# Effective electron mass and minimum direct gap across crystals that contain oxygen

The table below collects the effective electron mass and minimum direct gap for 8 crystals that contain oxygen, computed with GLLB-SC in GPAW 26.7.0. Before any of these calculations, the crystal structures had been relaxed with PBEsol, which is another method. Unlike the other columns, the mean atomic mass follows from the formula alone.

| crystal | structure | mean atomic mass (u) | electron mass (mₑ) | minimum direct gap (eV) |
|---|---|---|---|---|
| YTaO4 | P2/c | 55.64 | 2.24 | 6.989 |
| InAgO2 | P6_3/mmc | 63.67 | 0.33 | 2.078 |
| SiO2 | Ima2 | 20.03 | 0.66 | 10.549 |
| NaO | P6_3/mmc | 19.49 | 0.97 | 4.554 |
| WMoPb2O8 | I-4 | 68.52 | 1.63 | 4.219 |
| ZrHf3O8 | Pmm2 | 62.89 | 1.19 | 7.696 |
| InBO3 | R-3c | 34.73 | 0.46 | 5.742 |
| HfO2 | P4_2/nmc | 70.16 | 0.97 | 7.874 |

If we look down the minimum direct gap column, SiO2 has the largest minimum direct gap, 10.549 eV, while InAgO2 has the smallest minimum direct gap, 2.078 eV. Here the minimum direct gap doesn't say much about the effective electron mass, and the two don't line up in any clear way.